# Computed ionisation energy, band gap and electron affinity of films with (010) faces

All 6 films with (010) faces in the table were calculated in SIESTA 5.4.2 with PW91, and the ionisation energy, band gap and electron affinity given are the resulting values. The crystal structures were relaxed beforehand with r2SCAN.

| crystal | crystal structure | film | ionisation energy (eV) | band gap (eV) | electron affinity (eV) |
|---|---|---|---|---|---|
| Cu2SnS3(010) | Cc | 17.5 Å | 4.84 | 0.197 | 4.6 |
| ScIn2Cu3O6(010) | C2/m | 9.8 Å | 4.46 | 0.784 | 3.7 |
| SrCaZn4P4(010) | C2/m | 8.0 Å | 3.79 | 1.481 | 2.3 |
| AlGaS3(010) | Cc | 9.6 Å | 6.23 | 2.050 | 4.2 |
| Pb5Se2S3(010) | Immm | 9.2 Å | 4.52 | 0.953 | 3.6 |
| AlGaIn2Sb4(010) | Cm | 9.1 Å | 4.56 | 0.853 | 3.7 |

The electron affinity ranges from 2.3 eV for SrCaZn4P4(010) up to 4.6 eV for Cu2SnS3(010). On the whole, crystals with a higher ionisation energy also have a larger electron affinity, though the trend is not strict.

One exception is AlGaS3(010) against Cu2SnS3(010): AlGaS3(010) has the higher ionisation energy (6.23 eV against 4.84 eV), yet its electron affinity is smaller, at 4.2 eV compared with 4.6 eV. Taking only the 3 crystals that contain sulfur, the mean electron affinity is 4.1 eV. For the others it is 3.2 eV.